### Computed values of maximum atomic spin moment and density of states near the Fermi level across point defects in crystals that contain cobalt

Calculations with r2SCAN in the unnamed code were carried out for 15 point defects in crystals that contain cobalt. The table gives the resulting maximum atomic spin moment and density of states near the Fermi level. Prior to these calculations, all structures were relaxed with PBEsol.

```
crystal    crystal structure                                             defect  max. spin moment of an atom (μB)  DOS within 0.4 eV of the Fermi level (states/eV per atom)
Fe6CoPt                 R-3m                Fe-on-Pt antisite, cell of 32 atoms                             2.981                                                        0.4
CoRu                  P4/mmm                         Cu-doped, cell of 32 atoms                             1.528                                                        1.2
MnCo3O4                 Cmmm                          N-doped, cell of 24 atoms                             3.775                                                        0.5
Co3Ru2Si5             P4/mmm  Co-on-Si antisite (site 3 of 3), cell of 40 atoms                             1.622                                                        0.3
Co3Ag3Sb2               P4mm                                           12.5% Sn                             2.049                                                        0.5
CoAg                    R-3m                Co-on-Ag antisite, cell of 32 atoms                             2.044                                                        0.6
Fe8Co3Ni               Pm-3m                         Ge-doped, cell of 24 atoms                             3.000                                                        0.5
Fe7Co4Ni3             P4/mmm                                           14.3% Cu                             3.075                                                        0.6
Hf2CoCu               P4/mmm                Hf-on-Co antisite, cell of 32 atoms                             1.370                                                        0.8
Co3Ni4Cu3               P3m1                                           16.7% Fe                             2.834                                                        0.7
Co5Ir5Ru2               P3m1                                             25% Pt                             2.151                                                        0.9
Mn2Co2N                 Cmmm                          H-doped, cell of 25 atoms                             2.609                                                        0.5
Co                       hcp                                           6.25% Zn                             1.863                                                        0.8
Ga3Co2Ir              P4/mmm                       Ir vacancy, cell of 23 atoms                             0.770                                                        0.4
Co3W                P6_3/mmc                   N interstitial, cell of 25 atoms                             0.818                                                        0.7
```

No clear relation between the maximum atomic spin moment and the density of states near the Fermi level can be seen in this table. The maximum atomic spin moment ranges from 0.770 μB for the Ir vacancy in Ga3Co2Ir to 3.775 μB for N-doped MnCo3O4. For the 3 crystals that contain iron, the maximum atomic spin moment averages 3.019 μB. The corresponding figure for the other crystals is 1.953 μB.